Results for crystals that contain sulfur: minimum optical phonon frequency and density

The following table contains calculated minimum optical phonon frequency and density for 10 crystals that contain sulfur. The calculations were done with MACE-MPA-0 in MACE 0.3.16.

<table>
<tr><th>crystal</th><th>structure</th><th>min. optical phonon at Γ (cm⁻¹)</th><th>density (g/cm³)</th></tr>
<tr><td>In6CS</td><td>P-6m2</td><td>-159.3</td><td>5.542</td></tr>
<tr><td>MgZn2Cd2S5</td><td>C2/m</td><td>-97.0</td><td>4.819</td></tr>
<tr><td>Ta2CS</td><td>Amm2</td><td>-81.8</td><td>11.784</td></tr>
<tr><td>Cd2Sn2TeSeS2</td><td>Pmm2</td><td>-80.2</td><td>5.867</td></tr>
<tr><td>GeSnS4</td><td>Cmmm</td><td>-68.7</td><td>3.980</td></tr>
<tr><td>GaIn3S4</td><td>Cmmm</td><td>-61.6</td><td>5.027</td></tr>
<tr><td>Sr2SCl2</td><td>Ibam</td><td>-44.6</td><td>2.671</td></tr>
<tr><td>Na4OsSN2</td><td>P4/mmm</td><td>29.8</td><td>4.136</td></tr>
<tr><td>CsScSO</td><td>Pmm2</td><td>59.0</td><td>3.366</td></tr>
<tr><td>Mg3SeS2</td><td>I-4m2</td><td>85.0</td><td>2.429</td></tr>
</table>

Crystals with a higher minimum optical phonon frequency tend to have a lower density, although the trend is not without exceptions. The tendency does not hold for Ta2CS and In6CS. The minimum optical phonon frequency of Ta2CS is higher (-81.8 cm⁻¹, against -159.3 cm⁻¹ for In6CS). Its density is higher (11.784 g/cm³, against 5.542 g/cm³).

In this table I list negative frequencies for imaginary modes. An imaginary frequency shows that the structure is not stable in this form.